## Density of states near the Fermi level and maximum atomic spin moment of crystals that contain tellurium

We ran LDA calculations in GPAW 26.7.0 on 8 crystals that contain tellurium, and what you see in the table are the resulting density of states near the Fermi level and maximum atomic spin moment. One thing to keep in mind: the structures were relaxed beforehand with a different method, rVV10.

\begin{tabular}{lrr}
\hline
crystal & DOS within 0.2 eV of the Fermi level (states/eV per atom) & max. spin moment of an atom (μB) \\
\hline
CrTe2 (P-3m1) & 0.57 & 2.5 \\
TiVP2Te6 (C2) & 0.61 & 1.8 \\
ReMoTe4 (P-6m2) & 0.62 & 0.0 \\
TaFeTe2Se2 (P-6m2) & 0.68 & 1.8 \\
TaMnTe2Se2 (P-6m2) & 0.78 & 2.8 \\
TaReTeSe3 (P3m1) & 0.79 & 0.0 \\
ReTe2 (CdI2 type) & 0.88 & 0.8 \\
V2Ge2Te5 (P-3m1) & 0.91 & 2.0 \\
\hline
\end{tabular}

For maximum atomic spin moment and density of states near the Fermi level, there's no clear pattern across the table. The density of states near the Fermi level spans from 0.57 states/eV per atom for CrTe2 up to 0.91 states/eV per atom for V2Ge2Te5.